**Films that contain oxygen: ionisation energy, minimum direct gap and electron affinity**

The table lists ionisation energy, minimum direct gap and electron affinity for 17 films that contain oxygen. All values were calculated with HSEsol in VASP 6.6.1. Geometries come from a prior relaxation with PBE.

```
crystal          crystal structure                     film  ionisation energy (eV)  minimum direct gap (eV)  electron affinity (eV)
CeO2(111)                 fluorite                    9.5 Å                     7.3                    3.498                    3.88
MgO(001)                     Pm-3n                    3.8 Å                     4.6                    0.732                    3.93
MgZnO2(11-20)                  R3m                    6.5 Å                     6.8                    3.659                    3.27
SnO2(001)                   rutile                    6.5 Å                     8.3                    2.225                    6.05
NaAgO(110)            half-Heusler                    4.0 Å                     5.7                    2.639                    3.71
Bi2SeO2(101)                I4/mmm                   11.2 Å                     5.2                    2.171                    3.16
MgAlGaO4(11-20)                R3m                    6.3 Å                     7.4                    4.048                    3.32
CuBiSeO(100)                P4/nmm                    7.9 Å                     4.9                    1.216                    3.74
CaMgSn2O6(0001)                  –  10 Å, Ca at the surface                     4.8                    3.934                    0.98
YAlO3(11-20)                  R-3c                   10.6 Å                     7.6                    5.520                    2.15
Al2O3(10-11)                  R-3c                    6.0 Å                     9.5                    6.523                    3.00
ZrGeO4(100)                  I-4m2                    5.8 Å                     7.6                    4.223                    3.52
HfTiO4(100)                P-42_1m                    9.5 Å                     8.7                    4.545                    4.19
NaLaO2(110)               I4_1/amd                    6.8 Å                     4.6                    3.217                    1.48
ZrO2(100)                 P4_2/nmc                    9.1 Å                     6.1                    4.535                    1.78
SiO2(001)                 P4_12_12                    7.1 Å                     9.4                    5.250                    4.15
MgHf2O5(001)                  Cmcm                   10.5 Å                     6.6                    5.224                    1.65
```

At the top of the range in minimum direct gap stands Al2O3(10-11) with 6.523 eV. At the bottom stands MgO(001) with 0.732 eV. Crystals with a larger minimum direct gap mostly have a higher ionisation energy as well. Compare ZrO2(100) with SnO2(001). ZrO2(100) has the larger minimum direct gap, 4.535 eV against 2.225 eV, and still its ionisation energy of 6.1 eV is lower than the 8.3 eV of SnO2(001).